The table lists the mean nearest-neighbour distance and work function of 8 films that contain germanium, calculated with PBEsol in VASP.

```
crystal           crystal structure                     film  mean nearest-neighbour distance (Å)  work function (eV)
Ge2Sn(100)                        –   9 Å, Ge at the surface                               2.8770                4.38
TaPdMoSi2Ge(100)                  –   8 Å, Pd at the surface                               2.6127                4.53
RuGe2(111)                        –  14 Å, Ge at the surface                               2.4893                4.68
Ni3Ge(111)               Cu3Au type                    6.1 Å                               2.4597                4.93
Pd2SiGe(100)                 Pmn2_1                    7.0 Å                               2.4061                4.56
PdPt4Si2Ge(010)                   –  12 Å, Pd at the surface                               2.3763                4.88
Co2SiGe(100)                   P2_1                    8.9 Å                               2.3111                4.59
ZnGeN2(10-10)                  R-3m                    5.1 Å                               1.9166                5.36
```

The largest mean nearest-neighbour distance belongs to Ge2Sn(100), at 2.8770 Å. The smallest mean nearest-neighbour distance belongs to ZnGeN2(10-10), at 1.9166 Å. On the whole, the work function and the mean nearest-neighbour distance move in opposite directions: where the work function is larger, the mean nearest-neighbour distance is mostly smaller. The trend does not hold for Ni3Ge(111) and Co2SiGe(100). Although Ni3Ge(111) has the larger work function, 4.93 eV compared with 4.59 eV, its mean nearest-neighbour distance of 2.4597 Å is larger than that of Co2SiGe(100), 2.3111 Å.